## Distance to the site's neighbours and change in volume per atom for a set of point defects in crystals that contain aluminium

Here you find 9 point defects in crystals that contain aluminium with their distance to the site's neighbours and change in volume per atom, all calculated with rev-vdW-DF2 using VASP 6.6.1.

```
crystal     crystal structure                      defect  mean distance to neighbours (Å)  change in volume (%)
Al2CuAg                  P4mm                      25% Li                             2.80                  −0.8
AlGe2SbTe5               P3m1  Bi-doped, cell of 36 atoms                             2.96                  −0.7
Al2PN                     R3m   C-doped, cell of 28 atoms                             2.01                  −0.2
Mg2Al2Se5               P-3m1  In-doped, cell of 36 atoms                             2.61                   1.4
AlAgSb2Te5               P3m1  Sn-doped, cell of 36 atoms                             3.06                   1.4
AlInTeSe                 P3m1                      25% Sb                             2.66                   1.5
AlCo                CsCl type                    12.5% Ru                             2.50                   2.5
ScAlSe3                  P3m1  Pb-doped, cell of 35 atoms                             2.87                   3.6
Al                        fcc                    12.5% In                             2.93                   8.3
```

I find no clear connection between change in volume per atom and distance to the site's neighbours among these crystals. The distance to the site's neighbours ranges from 2.01 Å for C-doped Al2PN up to 3.06 Å for Sn-doped AlAgSb2Te5. Among the 3 crystals that contain tellurium, the distance to the site's neighbours averages 2.89 Å. The remaining crystals average 2.62 Å.